Crystals of three elements: mean nearest-neighbour distance, formation energy and density

For 12 crystals of three elements, we calculated the mean nearest-neighbour distance, formation energy and density with PET-OMAD-S in UPET, and the results are gathered in the table below.

```
crystal    structure  mean nearest-neighbour distance (Å)  formation energy (eV/atom)  density (g/cm³)
HfWC2           Imma                                2.212                     −0.4650           14.450
VWSi4           C2/m                                2.557                     −0.5000            7.414
Ga3P2N        Cmc2_1                                2.097                     −0.3827            4.747
In7Sb5As2        R3m                                2.746                     −0.0931            5.660
Sn2TeS3         R-3m                                2.640                     −0.3281            5.081
Mg2PtSi     P6_3/mmc                                2.644                     −0.6376            6.747
MgHf2B6         R-3m                                2.020                     −0.7280            8.516
InAlN2         P-6m2                                2.057                     −0.4078            5.612
MgMoN2          P3m1                                2.113                     −0.6649            6.263
Ga3As2P       Pmn2_1                                2.397                     −0.3380            4.952
Si5Ge4Sn         R3m                                2.407                      0.0508            4.086
Si5GeC4         P3m1                                1.936                     −0.0309            3.504
```

Among these crystals, Si5Ge4Sn has the highest formation energy, at 0.0508 eV/atom, and MgHf2B6 the lowest formation energy, at −0.7280 eV/atom. Crystals with a higher density mostly have a lower formation energy, although this is a tendency rather than a strict rule.

Not every pair follows this. Although HfWC2 has a higher density than MgMoN2 (14.450 g/cm³ against 6.263 g/cm³), its formation energy is higher (−0.4650 eV/atom against −0.6649 eV/atom). For the 3 crystals that contain magnesium, the mean formation energy comes to −0.6768 eV/atom. The remaining crystals average −0.2772 eV/atom. The density of In7Sb5As2 (5.660 g/cm³) is close to that of InAlN2 (5.612 g/cm³). Their formation energy, however, is quite different, −0.0931 eV/atom for In7Sb5As2 and −0.4078 eV/atom for InAlN2.